## Calculated work function and density of states near the Fermi level of films that contain silicon

Below are the work function and density of states near the Fermi level for 15 films that contain silicon. I obtained every value from revPBE calculations run in GPAW. The starting point was a set of structures relaxed earlier with PBE.

```
crystal	crystal structure	film	work function (eV)	DOS within 0.2 eV of the Fermi level (states/eV per atom)
Si3GeSn2C4(11-20)	P3m1	5.2 Å	4.47	0.27
TaAlSiC(11-20)	R3m	9.2 Å	3.98	0.32
NiSi(001)	Pnma	11.2 Å	4.36	0.40
Ni4Si3Ge(100)	–	10 Å, Ge at the surface	4.55	0.44
IrSi(001)	Pnma	12.6 Å	4.67	0.47
CoSi2(111)	–	12 Å, Si at the surface	4.93	0.53
HfTiSi2(010)	P2_1/m	7.4 Å	3.62	0.58
HfIrSi2(100)	Pmn2_1	4.0 Å	4.41	0.60
HfSi(001)	Pnma	10.5 Å	3.93	0.61
TiNiSi2(100)	Pmn2_1	3.8 Å	4.40	0.63
VSi(010)	Amm2	9.0 Å	3.96	0.64
TiSi(010)	Cmmm	10.5 Å	3.52	0.71
WSiGe(100)	I4mm	6.6 Å	4.73	0.76
TiSi2(001)	Fddd	6.4 Å	3.67	0.91
CoMoSi(100)	Pnma	12.1 Å	4.68	0.96
```

I see no clear relation between density of states near the Fermi level and work function in this table. Of the crystals in the table, CoSi2(111) has the largest work function (4.93 eV) and TiSi(010) the smallest work function (3.52 eV).